Table of surface energy and mean nearest-neighbour distance for films that contain molybdenum

The table lists the surface energy and mean nearest-neighbour distance of 12 films that contain molybdenum, calculated with PET-OMat-S in UPET 0.3.1.

```
crystal,crystal structure,film,surface energy (J/m²),mean nearest-neighbour distance (Å)
WMo2(001),Fmmm,19.9 Å,2.8,2.7085
TaMo(100),Cmmm,11.2 Å,3.0,2.7040
TiMo2(010),Fmmm,11.4 Å,2.4,2.6925
Ga5Mo2(100),P4/mbm,13.7 Å,1.3,2.6514
Ta2WMoSi8(010),Cmm2,4.0 Å,2.1,2.5364
RhMo(11-20),WC type,4.1 Å,2.4,2.5184
FeNiPtMo(110),P4mm,7.6 Å,2.3,2.5030
RuMoGe2(100),P2_1,14.7 Å,1.8,2.4864
BaMoS4(001),I4_1/a,12.2 Å,0.1,2.3647
WMo3N4(11-20),P-6m2,5.7 Å,2.0,2.0726
ZrMoCN(11-20),P3m1,4.5 Å,2.2,2.0112
MoCS(010),Cmc2_1,15.1 Å,0.4,1.8729
```

Of all entries, the surface energy was highest for TaMo(100) (3.0 J/m²) and lowest for BaMoS4(001) (0.1 J/m²). On the whole, the mean nearest-neighbour distance rose with the surface energy, though not in every case. ZrMoCN(11-20) and Ga5Mo2(100) went against this. ZrMoCN(11-20) had the higher surface energy, 2.2 J/m² against 1.3 J/m², but its mean nearest-neighbour distance, 2.0112 Å, was smaller than the 2.6514 Å of Ga5Mo2(100).